This table contains minimum direct gaps of 7 crystals of two elements. The values come from HSE06 calculations run in the unnamed plane-wave code. Prior to these calculations, all structures had been relaxed with PBE. The mean atomic mass follows directly from the composition and is not a calculation result.

```
crystal    structure  mean atomic mass (u)  minimum direct gap (eV)
SiO2          P3_221                    20                     7.80
RbF        rock salt                    52                     7.50
ZrO2          Pca2_1                    41                     5.61
SnO2          P6_222                    50                     3.53
GaN      zinc blende                    42                     2.76
CuI         wurtzite                    95                     2.67
WO3           P4/nmm                    58                     1.70
```

Where the mean atomic mass is higher, the minimum direct gap is usually smaller. RbF and GaN do not follow this tendency. RbF has the higher mean atomic mass (52 u against 42 u), but its minimum direct gap is larger (7.50 eV against 2.76 eV). The largest minimum direct gap in the table belongs to SiO2 (7.80 eV), the smallest to WO3 (1.70 eV).